Comparing zinc-doped crystals by maximum atomic spin moment and substitution energy

The table below lists the maximum atomic spin moment and substitution energy of 9 zinc-doped crystals, all calculated with r2SCAN in the unnamed plane-wave code.

<table>
<tr><th>crystal</th><th>crystal structure</th><th>defect</th><th>max. spin moment of an atom (μB)</th><th>substitution energy (eV)</th></tr>
<tr><td>Ga3InSe4</td><td>–</td><td>Zn-doped, sheet, cell of 32 atoms</td><td>0.10</td><td>0.77</td></tr>
<tr><td>MgAl2O4</td><td>Imma</td><td>Zn-doped, cell of 28 atoms</td><td>0.15</td><td>6.15</td></tr>
<tr><td>YGaO3</td><td>Pnma</td><td>Zn-doped, cell of 40 atoms</td><td>0.18</td><td>3.09</td></tr>
<tr><td>SrTiO3</td><td>I4/mcm</td><td>Zn-doped, cell of 40 atoms</td><td>0.19</td><td>9.24</td></tr>
<tr><td>Ge3N4</td><td>P6_3/m</td><td>Zn-doped, cell of 42 atoms</td><td>0.59</td><td>3.44</td></tr>
<tr><td>Al2CoAg</td><td>P4/mmm</td><td>Zn-doped, cell of 32 atoms</td><td>0.76</td><td>0.61</td></tr>
<tr><td>In4Co7Au</td><td>P2/m</td><td>Zn-doped, cell of 24 atoms</td><td>2.19</td><td>−0.55</td></tr>
<tr><td>Fe</td><td>fcc</td><td>Zn-doped, cell of 27 atoms</td><td>2.94</td><td>−0.17</td></tr>
<tr><td>MnNi</td><td>CsCl type</td><td>Zn-doped, cell of 32 atoms</td><td>3.86</td><td>0.43</td></tr>
</table>

Looking down the column, Zn-doped SrTiO3 has the highest substitution energy in the table (9.24 eV), while Zn-doped In4Co7Au has the lowest (−0.55 eV). One trend stands out: when the substitution energy is higher, the maximum atomic spin moment is in most cases smaller. Looking closely, Zn-doped SrTiO3 and Zn-doped Ga3InSe4 do not fit the pattern. The substitution energy is 9.24 eV for Zn-doped SrTiO3 and 0.77 eV for Zn-doped Ga3InSe4, while the maximum atomic spin moment is 0.19 μB for Zn-doped SrTiO3 and 0.10 μB for Zn-doped Ga3InSe4, so the maximum atomic spin moment of Zn-doped SrTiO3 is larger. For a further exception, take Zn-doped MnNi and Zn-doped In4Co7Au. You would expect Zn-doped MnNi, with the higher substitution energy of 0.43 eV against −0.55 eV, to follow the trend. Its maximum atomic spin moment, however, is larger: 3.86 μB for Zn-doped MnNi compared with 2.19 μB for Zn-doped In4Co7Au. On average, the substitution energy is 6.16 eV for the 3 crystals that contain oxygen and 0.76 eV for the remaining ones.

A note on the defects: they are neutral, and their energies are for atoms exchanged with the pure elements.